The table holds 20 crystals that contain nitrogen with their Young's modulus and minimum optical phonon frequency, all calculated with PET-MAD-S 1.6+D3(BJ) using UPET 0.3.1.

```
crystal            Young's modulus (GPa)  min. optical phonon at Γ (cm⁻¹)
Si3Sn3N8 (P-6)                     172.9                             -138
HgH4C3I2N (P-1)                     11.1                               20
AgC2N3 (Cmcm)                       25.2                               22
HgH4C3NF2 (P-1)                     23.9                               40
ScAlInN3 (Cm)                      177.1                               40
LiC2N3 (Cmcm)                       50.1                               54
Ga3In3Sb2N4 (Cm)                    77.3                               55
MoSiN2F4 (Amm2)                     29.2                               56
BiAsN2F2 (C2/c)                     67.3                               64
ZnMoN2 (P6_3/mmc)                  353.3                               78
YGaIn2N4 (Cm)                      128.6                               88
Y2Sc3In2N7 (Imm2)                  291.8                               93
ScInN2 (Pna2_1)                    123.6                               99
Y3In5N8 (Cmm2)                     243.3                              113
ScAl2InN4 (R-3m)                   386.7                              127
YAlGaN3 (Cm)                       197.2                              138
YSc3Al4N8 (R-3m)                   388.0                              165
Al5AsN4 (I-4)                      252.3                              212
Al3GaB2N6 (P1)                     399.8                              236
Mg2SiSnN4 (I-4)                    218.2                              237
```

The Young's modulus of Al3GaB2N6, 399.8 GPa, is the highest Young's modulus here, while that of HgH4C3I2N, 11.1 GPa, is the lowest Young's modulus. As a rough rule, a higher Young's modulus comes with a higher minimum optical phonon frequency in these crystals. Si3Sn3N8 and MoSiN2F4 do not fit the trend: Young's modulus 172.9 GPa against 29.2 GPa, yet minimum optical phonon frequency -138 cm⁻¹ against 56 cm⁻¹, so the minimum optical phonon frequency of Si3Sn3N8 is lower. I have written imaginary phonon frequencies as negative values in the table. A structure with any of them is not stable in this form. Not all of these crystals are known to be makeable. Calculations like these cannot settle that, and some exist only on paper.